On the mean nearest-neighbour distance and density of states near the Fermi level of films that contain indium

The table below lists the mean nearest-neighbour distance and density of states near the Fermi level of 14 films that contain indium, as calculated with r2SCAN in the unnamed plane-wave code.

| crystal | crystal structure | film | mean nearest-neighbour distance (Å) | DOS within 0.2 eV of the Fermi level (states/eV per atom) |
|---|---|---|---|---|
| Ta2In3(110) | – | 13 Å, Ta at the surface | 2.920 | 1.64 |
| InNi3(0001) | P6_3/mmc | 10.4 Å | 2.502 | 0.89 |
| Ti2In5(100) | P4/mbm | 14.9 Å | 2.922 | 0.82 |
| InSn(10-10) | NiAs type | 12.0 Å | 2.983 | 0.56 |
| Al3InPt2(311) | – | 7 Å, In at the surface | 2.512 | 0.51 |
| InAu2Pd6Sb3(100) | – | 8 Å, Au at the surface | 2.691 | 0.46 |
| In2SbP(11-20) | – | 8 Å, P at the surface | 2.710 | 0.45 |
| In2Ag(100) | I4/mcm | 13.6 Å | 2.895 | 0.42 |
| MnInCu4(10-10) | P6_3mc | 8.4 Å | 2.528 | 0.41 |
| InTe(001) | – | 9 Å, In at the surface | 3.091 | 0.41 |
| InPd6Sn2Sb3(100) | – | 8 Å, Sn at the surface | 2.693 | 0.40 |
| Al2InCu3(100) | – | 11 Å, In at the surface | 2.548 | 0.31 |
| In2Bi2SeS3(100) | – | 12 Å, Se at the surface | 2.628 | 0.10 |
| InBiS2(100) | – | 12 Å, S at the surface | 2.596 | 0.10 |

No clear relation between the density of states near the Fermi level and the mean nearest-neighbour distance was apparent in this table.